### Sheets that contain selenium, calculated band gap and effective hole mass

We ran LDA calculations in VASP for 8 sheets that contain selenium. The table shows the resulting band gap and effective hole mass. All calculations start from structures relaxed with PBE+D3(BJ).

| crystal | form | band gap (eV) | hole mass (mₑ) |
|---|---|---|---|
| HfPtSe3S | 2 layers | 0.4 | 0.527 |
| InBiSe3 | 3 layers | 0.5 | 0.507 |
| WMoSe3S | 3 layers | 0.8 | 1.016 |
| MoSe2 | 3 layers | 0.9 | 0.945 |
| W2SeS3 | 3 layers | 0.9 | 0.776 |
| As2Se3 | 2 layers | 1.0 | 0.363 |
| GaTlTeSe | single layer | 1.2 | 3.349 |
| W3Se2S4 | single layer | 1.8 | 0.456 |

Sorting by band gap does not bring any clear order into the effective hole mass.